For 17 silicon vacancies we tabulate the maximum shift of a host atom and outward shift of the neighbours. These are computed results, obtained with PBEsol using VASP.

| crystal | crystal structure | defect | max. shift of a host atom (Å) | mean outward shift of neighbours (Å) |
|---|---|---|---|---|
| Si11Sn | Cm | Si vacancy (site 10 of 11), cell of 23 atoms | 1.65 | −0.41 |
| Y2Si2O7 | C2/m | Si vacancy, cell of 32 atoms | 1.62 | −0.26 |
| Si13Ge | R3m | Si vacancy (site 6 of 13), cell of 41 atoms | 1.21 | −0.50 |
| Si | C2/m | Si vacancy (site 1 of 4), cell of 31 atoms | 0.61 | −0.31 |
| SiO2 | C2/c | Si vacancy (site 1 of 2), cell of 35 atoms | 0.54 | −0.09 |
| SiSn | R-3m | Si vacancy (next to 4 Sn), cell of 31 atoms | 0.47 | −0.34 |
| Si5GeSn2 | R3m | Si vacancy (next to 4 Sn), cell of 31 atoms | 0.42 | −0.32 |
| Si2GeSnC2 | P3m1 | Si vacancy (4-fold site), cell of 23 atoms | 0.41 | −0.05 |
| Si2SnO6 | C2/c | Si vacancy, cell of 35 atoms | 0.40 | −0.10 |
| HfTi2NbSi8 | Pm | Si vacancy (site 1 of 8), cell of 23 atoms | 0.37 | −0.07 |
| Si2GeC3 | Cm | Si vacancy (site 3 of 4), cell of 35 atoms | 0.23 | 0.07 |
| PtSi | Pnma | Si vacancy, cell of 31 atoms | 0.16 | −0.01 |
| WMoSi4 | C2/m | Si vacancy (next to 3 Mo, 5 Si and 2 W), cell of 35 atoms | 0.14 | −0.03 |
| NbSi2 | P6_222 | Si vacancy, cell of 26 atoms | 0.09 | −0.02 |
| HfSiS | P4/nmm | Si vacancy, −1% biaxial strain in the (001) plane, cell of 23 atoms | 0.08 | −0.02 |
| TiSi | Cmmm | Si vacancy, cell of 31 atoms | 0.06 | −0.02 |
| Co3NiSi8 | Cmmm | Si vacancy (next to 2 Co and 2 Ni), cell of 23 atoms | 0.03 | 0.01 |

There is a tendency, rather than a strict rule, for a larger outward shift of the neighbours to accompany a smaller maximum shift of a host atom. Compare the Si vacancy in Si2GeC3 with the Si vacancy in HfSiS. The outward shift of the neighbours is 0.07 Å for the Si vacancy in Si2GeC3 and −0.02 Å for the Si vacancy in HfSiS, so the Si vacancy in Si2GeC3 has the larger outward shift of the neighbours, but its maximum shift of a host atom is larger: 0.23 Å against 0.08 Å. Compare also the Si vacancy in Y2Si2O7 with the Si vacancy in SiSn. Of the two, the Si vacancy in Y2Si2O7 has the larger outward shift of the neighbours, −0.26 Å as opposed to −0.34 Å, and yet the larger maximum shift of a host atom, 1.62 Å as opposed to 0.47 Å. The largest maximum shift of a host atom in the table belongs to the Si vacancy in Si11Sn, at 1.65 Å, and the smallest to the Si vacancy in Co3NiSi8, at 0.03 Å.